The lattice parameter a and band gap of crystals of space group P3m1 from calculation

The table lists the calculated lattice parameter a and band gap of 7 crystals of space group P3m1, obtained with LDA+U in Quantum ESPRESSO.

```
crystal,a (Å),band gap (eV)
MgZn3S4,3.795,2.34
Zn4SeS3,3.794,1.68
AlCuTe2,4.230,0.00
Cd4SeS3,4.122,0.63
MgZn3Se4,3.985,1.46
MgZnO2,3.232,2.21
Hg4SeS3,4.158,0.00
```

The band gap drops at each step along Zn4SeS3 1.68 eV, Cd4SeS3 0.63 eV, Hg4SeS3 0.00 eV, in which one element moves down its group. In general, the band gap is smaller for crystals whose lattice parameter a is larger. MgZn3S4 runs against this tendency: its lattice parameter a is larger than that of Zn4SeS3 (3.795 Å vs. 3.794 Å), but its band gap is larger (2.34 eV vs. 1.68 eV). Crystals that contain zinc (4 in the table) average 1.92 eV in band gap, the others 0.21 eV.